Calculations with r2SCAN+D3(BJ) in the unnamed code gave the density and mean nearest-neighbour distance shown here for 8 crystals that contain silver.

```json
[
  {"crystal": "AgCNO (Pm)", "density (g/cm³)": 4.53, "mean nearest-neighbour distance (Å)": 1.486},
  {"crystal": "AlGaAg2O4 (R-3m)", "density (g/cm³)": 6.88, "mean nearest-neighbour distance (Å)": 1.986},
  {"crystal": "ThAg2 (P6/mmm)", "density (g/cm³)": 11.06, "mean nearest-neighbour distance (Å)": 2.949},
  {"crystal": "In4CuAg (I422)", "density (g/cm³)": 8.52, "mean nearest-neighbour distance (Å)": 2.811},
  {"crystal": "Ca3Ag3Bi2P (P-6)", "density (g/cm³)": 7.00, "mean nearest-neighbour distance (Å)": 2.843},
  {"crystal": "Ti4Al5Ag (P4/mmm)", "density (g/cm³)": 4.57, "mean nearest-neighbour distance (Å)": 2.801},
  {"crystal": "Ti2CuAg (P4mm)", "density (g/cm³)": 7.33, "mean nearest-neighbour distance (Å)": 2.661},
  {"crystal": "AgCNO (Ama2)", "density (g/cm³)": 4.42, "mean nearest-neighbour distance (Å)": 1.467}
]
```

The density is highest for ThAg2 (11.06 g/cm³) and lowest for AgCNO (Ama2) (4.42 g/cm³). Crystals with a higher density tend to have a larger mean nearest-neighbour distance. Against the trend, AlGaAg2O4, although its density (6.88 g/cm³) is higher than that of Ti4Al5Ag (4.57 g/cm³), has a mean nearest-neighbour distance of 1.986 Å, which is smaller than the 2.801 Å of Ti4Al5Ag. Splitting the table into the 3 crystals that contain oxygen and the rest gives a mean density of 5.28 g/cm³ for the first group and 7.70 g/cm³ for the second.